The table below lists the work function and mean nearest-neighbour distance of 15 films with (001) faces, all calculated with PBEsol in Quantum ESPRESSO.

| crystal | crystal structure | film | work function (eV) | mean nearest-neighbour distance (Å) |
|---|---|---|---|---|
| Y(001) | – | 10 Å, Y at the surface | 2.752 | 3.3958 |
| La(001) | fcc | 15.3 Å | 2.878 | 3.5188 |
| Nb(001) | bcc | 11.4 Å | 3.650 | 2.7682 |
| Pb(001) | fcc | 7.4 Å | 3.825 | 3.4507 |
| CaBi2(001) | Cmcm | 11.3 Å | 3.829 | 3.2020 |
| ZrC(001) | rock salt | 7.0 Å | 3.869 | 2.2785 |
| In(001) | – | 11 Å, In at the surface | 4.062 | 3.2926 |
| W2Mo3(001) | – | 8 Å, W at the surface | 4.322 | 2.6409 |
| InAu(001) | – | 9 Å, Au at the surface | 4.653 | 2.7745 |
| Cu(001) | fcc | 8.9 Å | 4.660 | 2.4914 |
| HfTiSi4(001) | P2/c | 6.0 Å | 4.665 | 2.4872 |
| MnB(001) | Pnma | 6.1 Å | 4.903 | 1.9129 |
| MnS2(001) | Pa-3 | 10.9 Å | 4.941 | 2.2250 |
| PdSe2(001) | Pa-3 | 6.2 Å | 5.037 | 2.4627 |
| ReW2(001) | Fmmm | 13.3 Å | 5.038 | 2.6593 |

As a rule of thumb for this table, the mean nearest-neighbour distance is smaller in crystals whose work function is larger. Not every pair fits. ReW2(001) has a work function of 5.038 eV and ZrC(001) one of 3.869 eV, so the work function of ReW2(001) is larger, but the mean nearest-neighbour distance of ReW2(001) is larger: 2.6593 Å, compared with 2.2785 Å for ZrC(001). The largest mean nearest-neighbour distance belongs to La(001) (3.5188 Å). The smallest mean nearest-neighbour distance belongs to MnB(001) (1.9129 Å).